The following table reports calculated values of the work function and density of states near the Fermi level for 8 films that contain bromine, obtained at the PBE level in GPAW.

| crystal | crystal structure | film | work function (eV) | DOS within 0.2 eV of the Fermi level (states/eV per atom) |
|---|---|---|---|---|
| ZrBrCl(100) | P4/nmm | 7.0 Å | 3.271 | 0.838 |
| Ti2H3Br(111) | – | 10 Å, Br at the surface | 3.362 | 0.477 |
| Ti2BrN(11-20) | P-6m2 | 4.6 Å | 3.405 | 0.912 |
| Ti2PBr(11-20) | P-6m2 | 10.1 Å | 3.569 | 0.857 |
| Lu5H8Br2(111) | – | 14 Å, Br at the surface | 3.701 | 0.148 |
| Ni4As2IBr(11-20) | – | 8 Å, Br at the surface | 5.176 | 0.791 |
| Co2PBr(11-20) | P-6m2 | 4.9 Å | 5.199 | 1.076 |
| Ag5Se3Br2(110) | – | 10 Å, Br at the surface | 5.809 | 0.764 |

Lu5H8Br2(111) has the lowest density of states near the Fermi level in the table, 0.148 states/eV per atom, whereas that of Co2PBr(11-20), 1.076 states/eV per atom, is the highest. Across the table, the density of states near the Fermi level and the work function appear largely unrelated.